Calculations with G0W0@PBE in VASP 6.6.1 were carried out for 13 crystals that contain fluorine. The table gives the resulting band gaps. The structures used here are those obtained from a relaxation with PBEsol. The mean atomic mass is derived from the formula alone and does not come from the calculations.

```
crystal                   mean atomic mass (u)  band gap (eV)
CsRbZrF6 (P3m1)                           47.1           10.9
CsTlSnF6 (P3m1)                           63.3            8.2
CaBrF (P4/nmm)                            46.3            7.7
KMgF3 (cubic perovskite)                  24.1           11.3
Cs2TiF6 (P-3m1)                           47.5            8.8
LiF (wurtzite)                            13.0           12.0
Rb2SiF6 (Fm-3m)                           34.8           11.4
K2AlF5 (P4/mmm)                           25.0           10.6
NaLi2F3 (Immm)                            15.6           11.8
PbF2 (fluorite)                           81.7            6.2
BeF2 (P6_222)                             15.7           12.7
GaF3 (R-3c)                               31.7            9.0
SrCd3F8 (Pm-3m)                           48.1            6.1
```

Of the crystals in the table, BeF2 has the largest band gap (12.7 eV) and SrCd3F8 the smallest (6.1 eV). A higher mean atomic mass generally goes together with a smaller band gap in this table. Comparing CsRbZrF6 with GaF3 gives a counterexample. The mean atomic mass is higher for CsRbZrF6 (47.1 u against 31.7 u), while the band gap is larger (10.9 eV against 9.0 eV). For Cs2TiF6 and SrCd3F8 the mean atomic mass is 47.5 u and 48.1 u, nearly equal, whereas the band gap is clearly different, 8.8 eV and 6.1 eV.